This table covers 13 crystals that contain caesium. It shows volume per atom, band gap, density and effective electron mass. Each value is an r2SCAN+rVV10 result from the unnamed code.

| crystal | volume per atom (Å³) | band gap (eV) | density (g/cm³) | electron mass (mₑ) |
|---|---|---|---|---|
| CsRbK2Nb4O12 (I4/mmm) | 13.079 | 1.9 | 5.5 | 0.4 |
| CsLiZnF4 (P4/mmm) | 15.758 | 4.6 | 4.2 | 0.5 |
| CsLiCdF4 (P4/mmm) | 19.186 | 3.7 | 4.1 | 0.6 |
| Cs2Ge2O3 (R-3m) | 22.942 | 1.4 | 4.7 | 0.4 |
| Cs2Sn2O3 (R-3m) | 25.337 | 1.1 | 5.2 | 0.3 |
| CsF (rock salt) | 26.313 | 6.1 | 4.8 | 0.6 |
| Cs2Pb2O3 (R-3m) | 26.364 | 1.5 | 6.6 | 0.3 |
| CsTl3Sn2Cl12 (P-4m2) | 27.534 | 2.9 | 4.7 | 0.5 |
| CsTlSnCl6 (F-43m) | 28.411 | 3.0 | 4.3 | 0.5 |
| Cs2SnCl6 (Fm-3m) | 30.209 | 3.1 | 3.6 | 0.5 |
| Cs2TiBr3Cl3 (R3m) | 31.348 | 1.9 | 3.9 | 2.5 |
| Cs2MgPbBr6 (Pmm2) | 36.133 | 2.3 | 4.5 | 0.2 |
| Cs2GePbI6 (Fm-3m) | 44.704 | 1.0 | 4.9 | 0.1 |

Volume per atom spans from 13.079 Å³ for CsRbK2Nb4O12 to 44.704 Å³ for Cs2GePbI6. So Cs2GePbI6 has the largest volume per atom and CsRbK2Nb4O12 the smallest volume per atom. Volume per atom and band gap do not follow each other in any clear way in this set.

A mean volume per atom of 35.734 Å³ holds for the 3 crystals that contain lead. The remaining crystals average 24.012 Å³. Replace one element by the next one down its group: Cs2Ge2O3 22.942 Å³, Cs2Sn2O3 25.337 Å³, Cs2Pb2O3 26.364 Å³. Each step raises the volume per atom. CsF and Cs2Pb2O3 have nearly the same volume per atom, 26.313 Å³ and 26.364 Å³. Their band gap differs clearly: 6.1 eV against 1.5 eV.